Using VASP 6.6.1 at the HSEsol level, we calculated the ionisation energy and band gap of 7 films that contain silicon. The values are listed below. The crystal structures had been relaxed with PBEsol before these calculations were carried out.

| crystal | crystal structure | film | ionisation energy (eV) | band gap (eV) |
|---|---|---|---|---|
| Si3GeC2(010) | Cc | 15.1 Å | 5.3 | 0.31 |
| SiGe(110) | zinc blende | 7.9 Å, H-capped | 5.0 | 1.83 |
| SiGeO4(100) | P-42_1m | 6.5 Å | 9.8 | 4.83 |
| TiSiO4(100) | Cmmm | 9.4 Å | 8.7 | 2.17 |
| Si5Ge(100) | Imm2 | 7.8 Å, H-capped | 5.2 | 1.84 |
| Si5Sn(11-20) | P3m1 | 7.9 Å, H-capped | 5.1 | 1.74 |
| LaNbSi2O8(100) | I-4m2 | 6.9 Å | 8.4 | 4.05 |

If the crystals are compared in pairs, the one with the larger band gap usually also has the higher ionisation energy. SiGe(110) and Si3GeC2(010) go against this tendency. The band gap is larger for SiGe(110) (1.83 eV) than for Si3GeC2(010) (0.31 eV), whereas the ionisation energy of SiGe(110), 5.0 eV, is lower than that of Si3GeC2(010), 5.3 eV. The highest ionisation energy here is that of SiGeO4(100), 9.8 eV, and the lowest is found for SiGe(110), 5.0 eV. The 3 crystals that contain oxygen have a mean ionisation energy of 9.0 eV, compared with 5.2 eV for the others.